### Crystals of space group P-6m2, with computed mean nearest-neighbour distance, formation energy and maximum zone-centre phonon frequency without LO shift

The table below lists the mean nearest-neighbour distance, formation energy and maximum zone-centre phonon frequency without LO shift of 11 crystals of space group P-6m2, as calculated with PET-MAD-S 1.6 in UPET.

| crystal | mean nearest-neighbour distance (Å) | formation energy (eV/atom) | max. phonon at Γ, no LO shift (cm⁻¹) |
|---|---|---|---|
| Na6SeC | 2.657 | 0.0397 | 321 |
| Sc2TaAsN4 | 2.212 | -1.1566 | 686 |
| Cs4SnPCl3 | 3.291 | -1.3694 | 382 |
| Pt4Si3Sn3 | 2.602 | -0.4139 | 258 |
| Mg3BiAs2P | 2.579 | -0.2431 | 417 |
| Sc2AgGeN4 | 2.035 | -0.6900 | 603 |
| Ta2GeSn | 2.595 | 1.2663 | 226 |
| Zn2IBr3 | 2.571 | -0.7407 | 182 |
| Hg2AsF | 2.614 | -0.5417 | 216 |
| Cu3BiAs2P | 2.389 | 0.5881 | 346 |
| Cs3Br2F | 3.392 | -2.3007 | 156 |

If the crystals are sorted by mean nearest-neighbour distance, the values of formation energy show no recognisable trend. The formation energy ranges from -2.3007 eV/atom for Cs3Br2F to 1.2663 eV/atom for Ta2GeSn. The crystals Mg3BiAs2P and Ta2GeSn have nearly the same mean nearest-neighbour distance (2.579 Å and 2.595 Å), yet their values of formation energy differ clearly: -0.2431 eV/atom against 1.2663 eV/atom.